We calculated the band gaps of 8 crystals that contain lead with SCAN, using VASP 6.6.1. The results are shown in the table below. The crystal structures used here were relaxed beforehand with a different method, PBEsol. We should keep in mind that the mean atomic mass is not a calculated result. It is simply read off from the formula.

```
crystal             structure  band gap (eV)  mean atomic mass (u)
Hf2Si3PbN8                 C2           1.63                 54.32
ScPb2SbO6              P4/mmm           2.58                 67.71
PbZrO3       cubic perovskite           2.68                 69.28
SiGeSnPb                 Pmm2           0.00                106.66
GePb2Se2S                Immm           0.16                112.84
Pd3Pb2S2                 R-3m           0.00                113.97
LiInPtPb                F-43m           0.00                131.01
Sn2Pb2Te3Se            I4/mmm           0.00                139.20
```

In this table, a larger band gap mostly comes with a lower mean atomic mass. We should read this as a tendency, since not every pair of crystals follows it. PbZrO3 does not follow this pattern. Its band gap of 2.68 eV is larger than the 1.63 eV of Hf2Si3PbN8, yet its mean atomic mass, 69.28 u, is higher than that of Hf2Si3PbN8 (54.32 u).